The table reports volume per atom and density for 10 elemental crystals. These values were not measured but calculated, with PBEsol in the unnamed code.

| crystal | structure | volume per atom (Å³) | density (g/cm³) |
|---|---|---|---|
| Pb | Pm-3m | 32.20 | 10.69 |
| Hf | Fmmm | 23.46 | 12.63 |
| Ru | P-3m1 | 13.35 | 12.58 |
| Ge | Fmmm | 18.50 | 6.52 |
| F | diamond | 13.67 | 2.31 |
| Cs | Pm-3m | 119.28 | 1.85 |
| Al | Pm | 16.24 | 2.76 |
| Sc | P6/mmm | 23.45 | 3.18 |
| As | diamond | 27.18 | 4.58 |
| Br | R-3 | 32.12 | 4.13 |

- When the crystals are compared by volume per atom, no consistent pattern in the density emerges.
- The density of a crystal follows from its mean atomic mass and its volume per atom, as the quotient of the two. Masses in u divided by volumes in Å³ are converted to g/cm³ by a factor of 1.6605.
- The density is highest for Hf (12.63 g/cm³) and lowest for Cs (1.85 g/cm³).